## Young's modulus, elastic constant C44 and lattice parameter c for crystals of the CdI2 type

The table lists 8 crystals of the CdI2 type with their Young's modulus, elastic constant C44 and lattice parameter c. All values were calculated with r2SCAN in the unnamed code.

| crystal | Young's modulus (GPa) | C44 (GPa) | c (Å) |
|---|---|---|---|
| Li2F | 42.81 | 4.1 | 5.06 |
| TiMo2 | 189.29 | 82.6 | 2.81 |
| Hf2C | 172.53 | 28.5 | 5.30 |
| TiW2 | 234.39 | 99.5 | 2.77 |
| Ta2Nb | 160.67 | 61.7 | 2.87 |
| In2Au | 29.24 | 15.4 | 6.25 |
| Nb2Si | 124.40 | 70.9 | 5.31 |
| Ga2Au | 54.85 | 37.2 | 5.81 |

The largest lattice parameter c in the table belongs to In2Au, at 6.25 Å. The smallest belongs to TiW2, at 2.77 Å. The Young's modulus and the lattice parameter c tend to move in opposite directions. Where the Young's modulus is higher, the lattice parameter c is mostly smaller. Nb2Si and Li2F form an exception. The Young's modulus of Nb2Si is 124.40 GPa, against 42.81 GPa for Li2F. The lattice parameter c of Nb2Si is 5.31 Å, which is larger than the 5.06 Å of Li2F.